This page collects calculated work function and density of states near the Fermi level for 13 films with (11-20) faces. The calculations used LDA in GPAW 26.7.0. The crystal structures were relaxed beforehand with r2SCAN.

| crystal | crystal structure | film | work function (eV) | DOS within 0.2 eV of the Fermi level (states/eV per atom) |
|---|---|---|---|---|
| Ag2F(11-20) | CdI2 type | 5.9 Å | 5.10 | 0.2 |
| TaB2(11-20) | P6/mmm | 6.2 Å | 5.15 | 0.2 |
| InAgSn(11-20) | P3m1 | 6.9 Å | 4.33 | 0.3 |
| AlCu(11-20) | WC type | 6.9 Å | 4.36 | 0.3 |
| AgAu(11-20) | WC type | 8.6 Å | 4.99 | 0.4 |
| HfB2(11-20) | P6/mmm | 9.4 Å | 4.56 | 0.5 |
| SrZrPI(11-20) | R3m | 6.1 Å | 2.87 | 0.7 |
| HfBe2(11-20) | P6/mmm | 11.3 Å | 4.42 | 0.9 |
| TaNbC(11-20) | P3m1 | 6.2 Å | 3.82 | 0.9 |
| MoP(11-20) | WC type | 9.6 Å | 4.81 | 0.9 |
| NbP(11-20) | WC type | 4.9 Å | 4.67 | 1.0 |
| PtRu(11-20) | WC type | 8.2 Å | 5.33 | 1.5 |
| ZrTi2(11-20) | P-6m2 | 4.7 Å | 3.74 | 1.6 |

The work function does not follow the density of states near the Fermi level in any obvious way. PtRu(11-20) has the largest work function here (5.33 eV). SrZrPI(11-20) has the smallest (2.87 eV).